**Crystals of space group R3 that contain sulfur: volume per atom, formation energy and lattice parameter c**

We calculate the volume per atom, formation energy and lattice parameter c of 6 crystals of space group R3 that contain sulfur with LDA, using SIESTA 5.4.2, and collect the results below.

| crystal | volume per atom (Å³) | formation energy (eV/atom) | c (Å) |
|---|---|---|---|
| Li7TaS6 | 16.338 | -1.36 | 17.2941 |
| TaNbH2S6 | 15.535 | -0.74 | 16.3587 |
| TaBiH2S6 | 16.778 | -0.36 | 15.5267 |
| ZrHfTiS6 | 19.685 | -1.73 | 16.7037 |
| TaVH2S6 | 14.601 | -0.68 | 16.0386 |
| Sc2GaInS6 | 19.961 | -1.40 | 17.0698 |

Li7TaS6 has the largest lattice parameter c in the table, at 17.2941 Å, and TaBiH2S6 the smallest, at 15.5267 Å. In general, where the formation energy is higher, the lattice parameter c is smaller.

Li7TaS6 and ZrHfTiS6 go the other way. Li7TaS6 has the higher formation energy, -1.36 eV/atom against -1.73 eV/atom, and still its lattice parameter c is larger, 17.2941 Å against 16.7037 Å. Splitting the table, the 3 crystals that contain hydrogen give a mean lattice parameter c of 15.9747 Å, the remaining ones 17.0225 Å. Volumes from LDA usually come out slightly smaller than measured, which makes the densities slightly too high.